For 12 crystals of two elements, I ran LDA calculations in the unnamed code and collected the formation energy, Fermi velocity and density of states near the Fermi level in the table below.

```
crystal             formation energy (eV/atom)  mean Fermi velocity (×10⁵ m/s)  DOS within 0.2 eV of the Fermi level (states/eV per atom)
Ru2W (P-3m1)                             0.236                            3.92                                                      0.908
TiCu (R-3m)                              0.087                            3.56                                                      1.011
FePt (CsCl type)                         0.054                            3.00                                                      1.477
MnFe3 (P4/mmm)                           0.049                            2.38                                                      1.136
Nb2W (P-3m1)                            -0.051                            5.39                                                      0.829
AlCu (CsCl type)                        -0.167                            8.71                                                      0.303
ThCu2 (P6/mmm)                          -0.171                            4.19                                                      0.697
TaC (NiAs type)                         -0.300                            4.68                                                      0.421
AlAu (Cmmm)                             -0.334                           12.83                                                      0.209
ThRh3 (Cu3Au type)                      -0.687                            4.69                                                      0.826
FeSi (CsCl type)                        -0.703                            1.93                                                      0.351
Pt2Si (I4/mmm)                          -0.756                           10.66                                                      0.243
```

- There is a tendency for the density of states near the Fermi level to be higher where the formation energy is higher.
- Compare AlCu with ThRh3: at -0.167 eV/atom against -0.687 eV/atom, the formation energy of AlCu is higher, while its density of states near the Fermi level of 0.303 states/eV per atom is lower than the 0.826 states/eV per atom of ThRh3.
- Pt2Si sits at the low end with a formation energy of -0.756 eV/atom, and Ru2W at the high end with 0.236 eV/atom.